## Calculated Debye temperature, bulk modulus and Grüneisen parameter for crystals that contain indium

This table collects calculated values for 12 crystals that contain indium. The properties shown are Debye temperature, bulk modulus and Grüneisen parameter, and every value comes from PBEsol calculations in VASP.

```
crystal             elastic Debye temperature (K)  bulk modulus (GPa)  Grüneisen parameter at 300 K
AlIn4Sb5 (I-4m2)                           205.21               44.16                           0.4
AlGaInSb3 (Imm2)                           237.77               49.18                           0.5
AlGaIn2Sb4 (P-42m)                         220.84               46.40                           0.5
AlIn2P3 (P3m1)                             342.16               72.50                           0.5
Al3InSb4 (R3m)                             253.43               50.72                           0.5
AlInF6 (R-3)                               401.73               27.01                           0.6
AlIn3P4 (P-43m)                            329.75               71.59                           0.6
InCu3Rh2O6 (C2/m)                          352.90              165.34                           0.7
Sc3InC (Pm-3m)                             534.73              105.53                           1.3
LiInO2 (I4_1/amd)                          463.97              101.61                           1.3
KInSe2 (I4/mcm)                            187.15               23.22                           1.3
Na3ScIn2S6 (C2/m)                          352.16               52.31                           1.4
```

In this table, a higher Debye temperature mostly comes with a higher bulk modulus. We should read this as a tendency, since not every pair of crystals follows it. AlInF6 does not follow this pattern. Its Debye temperature of 401.73 K is higher than the 253.43 K of Al3InSb4, yet its bulk modulus, 27.01 GPa, is lower than that of Al3InSb4 (50.72 GPa). Let us look at one more case that does not follow the pattern. For LiInO2 the Debye temperature is 463.97 K and for InCu3Rh2O6 it is 352.90 K, so LiInO2 has the higher Debye temperature. Even so, its bulk modulus of 101.61 GPa is lower than the value of 165.34 GPa for InCu3Rh2O6.